This section treats 13 films that contain antimony. The table gives their surface energy and mean nearest-neighbour distance, each computed with PET-OMat-S in UPET.

```
crystal	crystal structure	film	surface energy (J/m²)	mean nearest-neighbour distance (Å)
Al2SbP(11-20)	P3m1	14.3 Å	0.421	2.44
Ba3SbN(11-20)	P6_3/mmc	7.6 Å	0.310	2.85
InSb(010)	Pmmn	9.0 Å	0.298	3.01
AlSb(110)	zinc blende	15.2 Å	0.545	2.68
CaSb2(010)	P2_1/m	10.7 Å	0.514	3.04
Al4SbAsP2(010)	Cm	10.1 Å	0.640	2.41
AlGa2Sb3(010)	Imm2	19.5 Å	0.444	2.68
AlGa4Sb2As3(11-20)	R3m	8.3 Å	0.462	2.53
Ga4InSb5(11-20)	R3m	6.7 Å	0.419	2.70
ScNiSb(110)	half-Heusler	6.4 Å	1.339	2.56
AlIn2Sb2N(11-20)	P3m1	4.1 Å	0.123	2.34
GaSb(11-20)	wurtzite	8.6 Å	0.400	2.67
In2SbAs(11-20)	R3m	11.2 Å	0.357	2.74
```

Among these crystals, CaSb2(010) has the largest mean nearest-neighbour distance, 3.04 Å, and AlIn2Sb2N(11-20) the smallest, 2.34 Å. Knowing the mean nearest-neighbour distance of a crystal in this table tells little about its surface energy.